# Calculated distance to the site's neighbours, change in volume per atom and maximum gap near the Fermi level of point defects in crystals that contain tungsten

The table lists the distance to the site's neighbours, change in volume per atom and maximum gap near the Fermi level of 8 point defects in crystals that contain tungsten, calculated with r2SCAN+D3(BJ)-ATM in the unnamed code.

| crystal | crystal structure | defect | mean distance to neighbours (Å) | change in volume (%) | max. gap near the Fermi level (eV) |
|---|---|---|---|---|---|
| CaWO4 | I4_1/a | Lu-doped, cell of 24 atoms | 2.3217 | -2.7 | 3.772 |
| W2SeS3 | P3m1 | P-doped, cell of 24 atoms | 2.4188 | -0.9 | 0.847 |
| ZnWO4 | P2/c | Mo-doped, cell of 24 atoms | 1.9458 | -0.1 | 2.950 |
| WMo3SeS7 | P3m1 | Cl-doped, cell of 48 atoms | 2.5220 | -0.1 | 0.745 |
| HfW2O8 | P-3m1 | Mo-doped, cell of 33 atoms | 1.7642 | -0.1 | 4.111 |
| WMo3S8 | Cm | Sc-doped, cell of 48 atoms | 2.5067 | 0.7 | 0.345 |
| WMoS4 | Cm | Se-doped, cell of 36 atoms | 2.5263 | 0.7 | 1.071 |
| MgWO4 | P2/c | In-doped, cell of 24 atoms | 2.1576 | 3.0 | 3.643 |

On the whole, the maximum gap near the Fermi level and the distance to the site's neighbours move in opposite directions: where the maximum gap near the Fermi level is larger, the distance to the site's neighbours is mostly smaller. An exception can be seen in Lu-doped CaWO4 and Mo-doped ZnWO4. With a maximum gap near the Fermi level of 3.772 eV against 2.950 eV, Lu-doped CaWO4 has the larger maximum gap near the Fermi level, and still its distance to the site's neighbours is larger: 2.3217 Å against 1.9458 Å for Mo-doped ZnWO4. Se-doped WMoS4 and Sc-doped WMo3S8 also go against the tendency. The maximum gap near the Fermi level of Se-doped WMoS4 is larger, 1.071 eV compared with 0.345 eV, but its distance to the site's neighbours is larger, with 2.5263 Å against 2.5067 Å for Sc-doped WMo3S8.